Maximum zone-centre phonon frequency without LO shift and mean nearest-neighbour distance of crystals of the CsCl type

We calculated maximum zone-centre phonon frequency without LO shift and mean nearest-neighbour distance for 6 crystals of the CsCl type. All values come from MS2 calculations carried out in GPAW.

| crystal | max. phonon at Γ, no LO shift (cm⁻¹) | mean nearest-neighbour distance (Å) |
|---|---|---|
| TaMo | 232 | 2.7705 |
| NbMo | 259 | 2.7767 |
| TlCl | 51 | 3.2907 |
| WMo | 192 | 2.7225 |
| TlI | 28 | 3.6244 |
| TlBr | 36 | 3.4245 |

In mean nearest-neighbour distance, the table spans from WMo, at 2.7225 Å, up to TlI, at 3.6244 Å. There is a general tendency for a larger mean nearest-neighbour distance to go with a lower maximum zone-centre phonon frequency without LO shift.

The comparison of NbMo with WMo runs against the tendency: the mean nearest-neighbour distance of NbMo is larger (2.7767 Å against 2.7225 Å), whereas its maximum zone-centre phonon frequency without LO shift is higher (259 cm⁻¹ against 192 cm⁻¹). The series TlCl 3.2907 Å, TlBr 3.4245 Å, TlI 3.6244 Å differs in a single element, taken from successive rows of one group, and its mean nearest-neighbour distance grows with every step.